## Calculated minimum direct gaps for crystals of two elements

This table covers 6 crystals of two elements. Their minimum direct gaps come from TM calculations run in VASP 6.6.1. The geometries used here were relaxed with r2SCAN+D3(BJ) in an earlier step. The mean atomic mass column is derived from each formula rather than computed.

| crystal | structure | minimum direct gap (eV) | mean atomic mass (u) |
|---|---|---|---|
| MoF6 | Pnma | 4.0 | 30.0 |
| SnS2 | R-3m | 1.4 | 60.9 |
| HfS2 | CdI2 type | 1.9 | 80.9 |
| C5F4 | P2_1/c | 3.1 | 15.1 |
| SnS2 | P6_3mc | 1.7 | 60.9 |
| SnSe2 | R-3m | 0.7 | 92.2 |

Where the minimum direct gap is larger, the mean atomic mass is usually lower. Compare HfS2 with SnS2 (R-3m): the minimum direct gap is 1.9 eV against 1.4 eV, while the mean atomic mass is 80.9 u against 60.9 u, so HfS2 has the higher mean atomic mass despite the larger minimum direct gap.